Calculated effective electron mass, minimum direct gap and volume per atom: crystals of space group C2

The table lists effective electron mass, minimum direct gap and volume per atom for 10 crystals of space group C2, calculated with PBE in SIESTA 5.4.2.

| crystal | electron mass (mₑ) | minimum direct gap (eV) | volume per atom (Å³) |
|---|---|---|---|
| HfZnSi2O7 | 0.5 | 4.1 | 11.83 |
| LuYSi2O7 | 0.5 | 4.7 | 13.09 |
| LaLuSi2O7 | 0.5 | 4.6 | 13.80 |
| Si3GeO8 | 0.6 | 4.3 | 13.88 |
| CaZn2O3 | 0.3 | 1.8 | 13.93 |
| Si3SnO8 | 0.7 | 3.0 | 14.64 |
| Li4SiCS6 | 1.2 | 1.6 | 19.32 |
| Na4SiCS6 | 1.1 | 1.8 | 22.85 |
| Al2GaIn2P5 | 0.1 | 1.7 | 23.24 |
| Si2SnS6 | 0.5 | 1.3 | 24.25 |

As a tendency, volume per atom is smaller in crystals whose minimum direct gap is larger. Against the tendency: minimum direct gap 4.6 eV for LaLuSi2O7 and 4.1 eV for HfZnSi2O7, volume per atom 13.80 Å³ and 11.83 Å³. The volume per atom of LaLuSi2O7 is thus larger despite its larger minimum direct gap. The volume per atom of Si2SnS6, 24.25 Å³, is the largest in the table. That of HfZnSi2O7, 11.83 Å³, is the smallest.